For this part of the work we calculated the refractive indices at 589 nm with excitons of 14 crystals that contain gallium, using HSE06+BSE as implemented in VASP, and the results are collected in the table below. Structural relaxation had already been carried out with HSE06 before these values were calculated. The mean atomic mass depends only on the formula, so it is not an outcome of the calculations.

<table>
<tr><th>crystal</th><th>structure</th><th>refractive index at 589 nm, with excitons</th><th>mean atomic mass (u)</th></tr>
<tr><td>GaB3N4</td><td>P-43m</td><td>2.216</td><td>19.77</td></tr>
<tr><td>Ga3BN4</td><td>P-43m</td><td>2.387</td><td>34.50</td></tr>
<tr><td>LiGaS2</td><td>I-42d</td><td>2.400</td><td>35.20</td></tr>
<tr><td>KGaO2</td><td>R-3m</td><td>1.975</td><td>35.20</td></tr>
<tr><td>GaAsO3</td><td>R3m</td><td>2.079</td><td>38.53</td></tr>
<tr><td>ScGa3N4</td><td>P-43m</td><td>2.489</td><td>38.77</td></tr>
<tr><td>LaYGa2O6</td><td>R32</td><td>2.164</td><td>46.33</td></tr>
<tr><td>BaGa2O4</td><td>P6_322</td><td>1.912</td><td>48.68</td></tr>
<tr><td>LaGaO3</td><td>cubic perovskite</td><td>2.247</td><td>51.33</td></tr>
<tr><td>GaAgO2</td><td>R-3m</td><td>2.514</td><td>52.40</td></tr>
<tr><td>LaLuGa2O6</td><td>R32</td><td>2.167</td><td>54.93</td></tr>
<tr><td>Ba2GaIn3O8</td><td>P3</td><td>2.133</td><td>58.35</td></tr>
<tr><td>LuGaO3</td><td>cubic perovskite</td><td>2.261</td><td>58.54</td></tr>
<tr><td>LuGaO3</td><td>R-3c</td><td>2.160</td><td>58.54</td></tr>
</table>

Knowing the mean atomic mass of a crystal in this table tells us little about its refractive index at 589 nm with excitons. If we group together the 10 crystals that contain oxygen, their mean refractive index at 589 nm with excitons comes to 2.161, while the other crystals average 2.373.